## Crystals of space group Pm, computed lattice parameter b, lattice parameter a and density of states near the Fermi level

Calculated values of lattice parameter b, lattice parameter a and density of states near the Fermi level for 15 crystals of space group Pm follow. Method: PBE+D3(BJ). Program: GPAW 26.7.0.

```
crystal       b (Å)  a (Å)  DOS within 0.2 eV of the Fermi level (states/eV per atom)
ReMoSe2S2    3.1648   5.58                                                       0.45
TaMoS4       3.2344   5.61                                                       0.44
TaWSe2S2     3.2955   5.71                                                       0.46
VGaSe2S2     3.3035   5.69                                                       0.48
TiVSe3S      3.3599   5.81                                                       0.52
ZrVSe2S2     3.4762   5.76                                                       0.48
VBiAs2Cl2    3.4954   6.10                                                       0.52
TiSnSeS3     3.5436   5.64                                                       0.23
LuNbSe6      3.5669   5.28                                                       0.25
ZrTiTe2Se2   3.6761   6.25                                                       0.32
HfPdTe2Se2   3.8415   5.93                                                       0.32
ZrPtTe2Se2   3.8450   5.86                                                       0.16
GaSbTeSe2    3.9063   6.89                                                       0.32
PdPtTe2Se2   3.9115   4.87                                                       0.43
In3SbTe3Se3  4.1331   7.10                                                       0.18
```

The mean density of states near the Fermi level is 0.50 states/eV per atom among the 4 crystals that contain vanadium and 0.32 states/eV per atom among the others. Where the density of states near the Fermi level is higher, the lattice parameter b is usually smaller. One case against the trend: for VBiAs2Cl2 the density of states near the Fermi level is 0.52 states/eV per atom and the lattice parameter b is 3.4954 Å, for TaMoS4 the density of states near the Fermi level is 0.44 states/eV per atom and the lattice parameter b is 3.2344 Å. The higher density of states near the Fermi level here comes with the larger lattice parameter b.

Calculations of this kind say nothing about synthesis. Some of the crystals listed exist only on paper.